**Comparison of crystals of space group R3 that contain oxygen by lattice parameter a and elastic constant C13**

We calculated the lattice parameter a and elastic constant C13 of 11 crystals of space group R3 that contain oxygen with PBE in the unnamed plane-wave code and list the results below.

\begin{tabular}{lrr}
\hline
crystal & a (Å) & C13 (GPa) \\
\hline
Al3GaO6 & 4.871 & 109.1 \\
Li2TaPO6 & 4.954 & 116.7 \\
Li2TaAsO6 & 5.058 & 96.8 \\
Al3BiO6 & 5.133 & 81.8 \\
Mg2GeSnO6 & 5.181 & 94.4 \\
Li2TaSbO6 & 5.188 & 89.6 \\
Ga3InO6 & 5.189 & 103.5 \\
LuSc3Al2Ga2O12 & 5.201 & 88.1 \\
Y2ScAlO6 & 5.482 & 101.3 \\
YGaIn2O6 & 5.498 & 90.3 \\
HfCd2SnO6 & 5.588 & 108.1 \\
\hline
\end{tabular}

At the top of the lattice parameter a scale stands HfCd2SnO6 with 5.588 Å, at the bottom Al3GaO6 with 4.871 Å. No consistent trend links the lattice parameter a to the elastic constant C13 here. Averaged over the 3 crystals that contain tantalum, the lattice parameter a is 5.067 Å, against 5.268 Å for the rest. In the series Li2TaPO6 4.954 Å, Li2TaAsO6 5.058 Å, Li2TaSbO6 5.188 Å, where a single element descends one group of the periodic table, the lattice parameter a grows at each step. Some of the crystals considered exist only on paper, and calculations of this kind cannot show whether all of them can be made.